Mean nearest-neighbour distance and formation energy of crystals of space group P-3m1 that contain sulfur

Calculated mean nearest-neighbour distance and formation energy for 9 crystals of space group P-3m1 that contain sulfur follow. Method: rev-vdW-DF2, program: Quantum ESPRESSO.

| crystal | mean nearest-neighbour distance (Å) | formation energy (eV/atom) |
|---|---|---|
| ZrTiSe2S2 | 2.5621 | −1.428 |
| Mg2Sc2Te2S3 | 2.5570 | −1.301 |
| Sc4GeTe6S | 2.8487 | −1.122 |
| HfPtS4 | 2.4742 | −1.107 |
| Al2SeS | 2.3963 | −0.866 |
| Mo2TeS3 | 2.4729 | −0.773 |
| GeBi2Sb2S7 | 2.7365 | −0.395 |
| Bi4SeS | 2.9911 | −0.186 |
| Mo4SeS | 2.5327 | 0.070 |

Bi4SeS has the largest mean nearest-neighbour distance, 2.9911 Å. Al2SeS has the smallest, 2.3963 Å. In this set, formation energy does not follow mean nearest-neighbour distance in any clear way. Calculations of this kind leave open whether each crystal can be made. Some of them exist only on paper.